### A table of lattice parameter c, mean nearest-neighbour distance, band gap and effective electron mass for crystals of space group P6_3mc that contain carbon

The table below lists the lattice parameter c, mean nearest-neighbour distance, band gap and effective electron mass of 6 crystals of space group P6_3mc that contain carbon, all calculated with r2SCAN+rVV10 in VASP 6.6.1.

| crystal | c (Å) | mean nearest-neighbour distance (Å) | band gap (eV) | electron mass (mₑ) |
|---|---|---|---|---|
| NbGaC2 | 10.4198 | 2.037 | 0.370 | 0.3 |
| TaBC2 | 9.7567 | 1.779 | 0.462 | 0.1 |
| HfSiC2 | 11.0998 | 1.963 | 1.319 | 0.5 |
| ZrSiC2 | 11.2416 | 1.971 | 1.086 | 0.5 |
| TaBiC2 | 14.7811 | 2.120 | 0.975 | 0.5 |
| TaGaC2 | 10.3437 | 2.027 | 0.775 | 0.4 |

The largest band gap belongs to HfSiC2, at 1.319 eV. At the other end sits NbGaC2, whose band gap of 0.370 eV is the smallest in the table. One trend stands out: when the band gap is larger, the effective electron mass is in most cases larger too. Not every pair follows it. Compare TaBC2 and NbGaC2: the band gap of TaBC2 is 0.462 eV, that of NbGaC2 is 0.370 eV, but for the effective electron mass we find 0.1 mₑ for TaBC2 and 0.3 mₑ for NbGaC2, so the effective electron mass of TaBC2 is smaller.